### Calculated maximum atomic spin moment and gap between filled and empty levels for point defects in crystals that contain lead

Here are calculated maximum atomic spin moment and gap between filled and empty levels for 10 point defects in crystals that contain lead. The calculations were done with HSE06 in VASP. The crystal structures were relaxed with PBEsol before these calculations.

| crystal | crystal structure | defect | max. spin moment of an atom (μB) | gap between filled and empty levels (eV) |
|---|---|---|---|---|
| V2Pb3O8 | C2 | Al-doped, cell of 26 atoms | 0.504 | 0.000 |
| ZrTiPb2O6 | I4mm | Br-doped, cell of 30 atoms | 0.647 | 0.000 |
| SnPbTe2 | R-3m | Te-on-Pb antisite, cell of 28 atoms | 0.000 | 0.129 |
| Pb4SeS3 | R-3m | Se vacancy, cell of 31 atoms | 0.001 | 0.176 |
| ZrTi2Pb3O9 | Pm | Sb-doped, cell of 30 atoms | 0.426 | 0.348 |
| Si3PbC4 | Pmm2 | Pb vacancy, cell of 31 atoms | 0.380 | 0.596 |
| SrTi2PbO6 | P4mm | 8.33% Cl | 0.735 | 0.688 |
| PbTiO3 | P4mm | 25% Ga | 0.412 | 1.301 |
| SnPbF4 | C222_1 | In-doped, cell of 24 atoms | 0.479 | 1.578 |
| Cs2PbO3 | Cmcm | 16.7% N | 0.616 | 1.993 |

Gap between filled and empty levels does not follow maximum atomic spin moment in any obvious way in these data.